# Volume per atom and Fermi velocity of crystals that contain scandium

Below are the volume per atom and Fermi velocity for 6 crystals that contain scandium. All values were calculated with PBEsol using VASP.

```
crystal   structure  volume per atom (Å³)  mean Fermi velocity (×10⁵ m/s)
GdScTe2        R-3m                  26.7                             3.0
ScBr2      fluorite                  24.7                             1.3
ScZrGa2        Pmmm                  18.1                             3.4
ScNbGa2        Pmm2                  17.7                             3.0
ScAlP2       P4/mmm                  17.3                             6.0
ScGa3    Cu3Au type                  16.6                             6.9
```

A higher Fermi velocity mostly goes with a smaller volume per atom in this table. The tendency does not hold for GdScTe2 and ScBr2: GdScTe2 has the higher Fermi velocity, 3.0 ×10⁵ m/s against 1.3 ×10⁵ m/s, but a larger volume per atom, 26.7 Å³ against 24.7 Å³. The volume per atom ranges from 16.6 Å³ for ScGa3 to 26.7 Å³ for GdScTe2. The 3 crystals that contain gallium have a mean volume per atom of 17.5 Å³. For the others, the mean is 22.9 Å³.